Calculated phonon-limited hole mobility at 300 K, Debye temperature and phonon-limited electron mobility at 300 K of crystals that contain tellurium

Here are the phonon-limited hole mobility at 300 K, Debye temperature and phonon-limited electron mobility at 300 K of 12 crystals that contain tellurium, as obtained from PBEsol calculations with Quantum ESPRESSO 7.5. Mobilities combine HSE06 bands (VASP) with GGA electron–phonon couplings (Quantum ESPRESSO). The mean atomic mass is not a calculated result. It follows directly from the chemical formula.

```json
[
  {"crystal": "CdTe", "structure": "wurtzite", "mean atomic mass (u)": 120, "hole mobility at 300 K (cm²/(V s))": 92, "elastic Debye temperature (K)": 157.8, "electron mobility at 300 K (cm²/(V s))": 1284.37},
  {"crystal": "CdTe", "structure": "zinc blende", "mean atomic mass (u)": 120, "hole mobility at 300 K (cm²/(V s))": 102, "elastic Debye temperature (K)": 160.2, "electron mobility at 300 K (cm²/(V s))": 1282.59},
  {"crystal": "ZnBeTeSe", "structure": "R3m", "mean atomic mass (u)": 70, "hole mobility at 300 K (cm²/(V s))": 242, "elastic Debye temperature (K)": 301.6, "electron mobility at 300 K (cm²/(V s))": 828.48},
  {"crystal": "ZnBeTeSe", "structure": "P3m1", "mean atomic mass (u)": 70, "hole mobility at 300 K (cm²/(V s))": 216, "elastic Debye temperature (K)": 299.1, "electron mobility at 300 K (cm²/(V s))": 792.79},
  {"crystal": "Cd2TeS", "structure": "P-4m2", "mean atomic mass (u)": 96, "hole mobility at 300 K (cm²/(V s))": 114, "elastic Debye temperature (K)": 179.8, "electron mobility at 300 K (cm²/(V s))": 674.56},
  {"crystal": "Zn2TeS", "structure": "P-4m2", "mean atomic mass (u)": 73, "hole mobility at 300 K (cm²/(V s))": 185, "elastic Debye temperature (K)": 269.9, "electron mobility at 300 K (cm²/(V s))": 524.73},
  {"crystal": "Zn2TeS", "structure": "R3m", "mean atomic mass (u)": 73, "hole mobility at 300 K (cm²/(V s))": 183, "elastic Debye temperature (K)": 268.6, "electron mobility at 300 K (cm²/(V s))": 490.63},
  {"crystal": "Zn2TeS", "structure": "P3m1", "mean atomic mass (u)": 73, "hole mobility at 300 K (cm²/(V s))": 153, "elastic Debye temperature (K)": 265.0, "electron mobility at 300 K (cm²/(V s))": 443.93},
  {"crystal": "MgTe", "structure": "zinc blende", "mean atomic mass (u)": 76, "hole mobility at 300 K (cm²/(V s))": 31, "elastic Debye temperature (K)": 182.7, "electron mobility at 300 K (cm²/(V s))": 442.42},
  {"crystal": "MgTe", "structure": "rock salt", "mean atomic mass (u)": 76, "hole mobility at 300 K (cm²/(V s))": 37, "elastic Debye temperature (K)": 291.1, "electron mobility at 300 K (cm²/(V s))": 223.54},
  {"crystal": "CaTe", "structure": "rock salt", "mean atomic mass (u)": 84, "hole mobility at 300 K (cm²/(V s))": 78, "elastic Debye temperature (K)": 251.2, "electron mobility at 300 K (cm²/(V s))": 93.77},
  {"crystal": "BaTe", "structure": "rock salt", "mean atomic mass (u)": 132, "hole mobility at 300 K (cm²/(V s))": 39, "elastic Debye temperature (K)": 175.8, "electron mobility at 300 K (cm²/(V s))": 55.50}
]
```

There is a tendency for the phonon-limited hole mobility at 300 K to be lower where the mean atomic mass is higher. The trend breaks for CdTe (wurtzite) and MgTe (zinc blende). Although CdTe (wurtzite) has the higher mean atomic mass of the two (120 u and 76 u), its phonon-limited hole mobility at 300 K is higher, at 92 cm²/(V s) against 31 cm²/(V s). A further exception is CdTe (zinc blende) compared with MgTe (rock salt). Its mean atomic mass is higher (120 u vs. 76 u), while its phonon-limited hole mobility at 300 K is higher (102 cm²/(V s) vs. 37 cm²/(V s)). The extremes of the phonon-limited hole mobility at 300 K are ZnBeTeSe (R3m) at 242 cm²/(V s) and MgTe (zinc blende) at 31 cm²/(V s). Averaged over the 5 entries that contain zinc, the phonon-limited hole mobility at 300 K is 196 cm²/(V s). The remaining crystals average 70 cm²/(V s).